## Crystals of two elements compared by mean nearest-neighbour distance and density of states near the Fermi level

Here we compare 11 crystals of two elements by their mean nearest-neighbour distance and density of states near the Fermi level. All values come from calculations with PBEsol in the unnamed plane-wave code.

| crystal | structure | mean nearest-neighbour distance (Å) | DOS within 0.2 eV of the Fermi level (states/eV per atom) |
|---|---|---|---|
| CuO | P4_2/mnm | 1.895 | 1.0 |
| Mo2C | Pnnm | 2.089 | 0.6 |
| Zr4O | Pm-3m | 2.434 | 0.8 |
| WSi2 | P6/mmm | 2.512 | 0.4 |
| Ga3Rh | Cu3Au type | 2.745 | 0.6 |
| ThAl2 | P6/mmm | 2.781 | 0.3 |
| HfAl2 | I4/mmm | 2.818 | 0.4 |
| ZrAl3 | I4/mmm | 2.819 | 0.3 |
| Li5Y | P6/mmm | 2.881 | 0.8 |
| In4Ag3 | I4/mmm | 2.976 | 0.3 |
| ThPb | CsCl type | 3.360 | 1.7 |

Of all entries, ThPb has the largest mean nearest-neighbour distance, at 3.360 Å, and CuO the smallest mean nearest-neighbour distance, at 1.895 Å. Knowing the mean nearest-neighbour distance of a crystal in this table tells us little about its density of states near the Fermi level.